Elastic constant C13 and Young's modulus of crystals that contain lutetium

The table lists elastic constant C13 and Young's modulus for 17 crystals that contain lutetium. All values are calculated with MACE-MPA-0 in MACE 0.3.16.

| crystal | structure | C13 (GPa) | Young's modulus (GPa) |
|---|---|---|---|
| LuNbC2 | R-3m | 146.05 | 339.6 |
| LuMgNO | P4/mmm | 111.17 | 335.3 |
| Lu2Si3N4O3 | P-42_1m | 70.16 | 215.4 |
| LuNbSiGeO8 | I-4m2 | 139.30 | 214.1 |
| LuGa2InO6 | P-3m1 | 128.01 | 192.2 |
| LuCoCuP2 | I-4m2 | 107.04 | 174.3 |
| LuScAs2O8 | I-4m2 | 102.61 | 168.9 |
| Lu2SeO2 | P-3m1 | 66.32 | 168.4 |
| NaLiLu2O4 | I-4m2 | 66.71 | 163.3 |
| LaLuSc2O6 | R3 | 51.19 | 146.5 |
| LuYO3 | P-3m1 | 107.55 | 143.8 |
| LuYO3 | P3m1 | 104.10 | 133.1 |
| CaLu2ZrCu4 | R-3m | 41.96 | 86.7 |
| LuYS3 | R32 | 50.80 | 71.8 |
| KLuTe2 | R-3m | 17.09 | 41.2 |
| LuMg2 | P6_3/mmc | 27.67 | 32.8 |
| LuYHg6 | R-3m | 41.75 | 30.2 |

- Where Young's modulus is higher, elastic constant C13 is mostly higher as well.
- Lu2Si3N4O3 and LuYO3 (P-3m1) go against this. Lu2Si3N4O3 has the higher Young's modulus (215.4 GPa against 143.8 GPa) but a lower elastic constant C13 (70.16 GPa against 107.55 GPa).
- For the 4 crystals that contain yttrium, the mean Young's modulus is 94.7 GPa, compared with 175.3 GPa for the rest.
- Of all entries, LuNbC2 has the highest Young's modulus and LuYHg6 the lowest Young's modulus, with 339.6 GPa and 30.2 GPa.

The calculations leave open whether every crystal here can be made. Some are known only on paper.